## Table of mean nearest-neighbour distance, shear modulus and elastic constant C11 for crystals of space group Fd-3m

For 13 crystals of space group Fd-3m, we calculated the mean nearest-neighbour distance, shear modulus and elastic constant C11 with SevenNet-l3i5 in SevenNet 0.13.0, and the results are listed in the table. The mean atomic mass follows from the formula of each crystal and was not calculated.

```
crystal   mean nearest-neighbour distance (Å)  mean atomic mass (u)  shear modulus (GPa)  C11 (GPa)
SnTe2                                   2.986                   125                  6.1         22
SnSe2                                   2.753                    92                 13.2         41
SnS2                                    2.601                    61                 20.2         53
Sr2NF                                   2.638                    52                 32.5         89
Cd2Ru2O7                                2.021                    49                 64.1        246
La2Mn2O7                                2.061                    45                 71.0        251
La2Zr2O7                                2.190                    52                 79.5        262
Sc2Zr2O7                                2.129                    35                 70.6        309
Lu2Zr2O7                                2.145                    59                 84.8        310
Lu2Mn2O7                                1.992                    52                 97.8        323
Sc2Hf2O7                                2.101                    51                 82.5        329
Sc2Sn2O7                                2.101                    40                 81.5        333
Sc2Ti2O7                                2.000                    27                 88.2        361
```

You will see that shear modulus and elastic constant C11 tend to rise together: where the shear modulus is higher, the elastic constant C11 is mostly higher as well. Lu2Zr2O7 and Sc2Sn2O7 run against this: Lu2Zr2O7 has the higher shear modulus (84.8 GPa against 81.5 GPa), yet its elastic constant C11 is lower (310 GPa against 333 GPa). The highest shear modulus in the table belongs to Lu2Mn2O7, at 97.8 GPa, and the lowest to SnTe2, at 6.1 GPa.